For 7 crystals that contain carbon, the elastic constant C33 and shear modulus were calculated with PBEsol using VASP 6.6.1, and the results are given in the table.

| crystal | structure | C33 (GPa) | shear modulus (GPa) |
|---|---|---|---|
| ZrHfC2 | P-6m2 | 351.77 | 151 |
| Hf2RuC | P6_3/mmc | 392.72 | 96 |
| LaRuC | P4/nmm | 51.79 | 35 |
| Nb4Ru2CN | P-3m1 | 466.29 | 90 |
| MoC | WC type | 899.57 | 259 |
| TiMoC | I4_1md | 289.30 | 83 |
| TaW2CN2 | P-6m2 | 882.48 | 254 |

Values of the shear modulus range from 35 GPa for LaRuC to 259 GPa for MoC. A broad positive relation between shear modulus and elastic constant C33 is seen: the crystals with a higher shear modulus mostly show a higher elastic constant C33. The tendency does not hold for ZrHfC2 and Nb4Ru2CN. With a shear modulus of 151 GPa, ZrHfC2 exceeds Nb4Ru2CN (90 GPa), but its elastic constant C33, 351.77 GPa, is lower than that of Nb4Ru2CN, 466.29 GPa. For the remaining crystals the mean shear modulus is 187 GPa, whereas for the 3 crystals that contain ruthenium it is 74 GPa.